**The band gaps of crystals of space group R3c**

This table brings together 7 crystals of space group R3c and their band gaps. The numbers come from WC calculations run in Quantum ESPRESSO 7.5. For the geometry, we relied on structures that had already been relaxed with r2SCAN. The mean atomic mass is fixed by the formula, so it is not a calculated result like the rest.

| crystal | band gap (eV) | mean atomic mass (u) |
|---|---|---|
| AlBiO3 | 2.804 | 56.8 |
| NaBiO3 | 0.571 | 56.0 |
| NaTaO3 | 2.908 | 50.4 |
| LiTaO3 | 3.855 | 47.2 |
| AlInO3 | 2.383 | 38.0 |
| AlGaO3 | 3.921 | 28.9 |
| ScAlO3 | 4.690 | 24.0 |

Of all the crystals in the table, ScAlO3 has the largest band gap at 4.690 eV, while NaBiO3 has the smallest band gap at 0.571 eV. As a rule of thumb, the band gap tends to be smaller where the mean atomic mass is higher. There are exceptions. NaTaO3 goes against this: its mean atomic mass is higher than that of AlInO3 (50.4 u against 38.0 u), yet its band gap is larger (2.908 eV against 2.383 eV).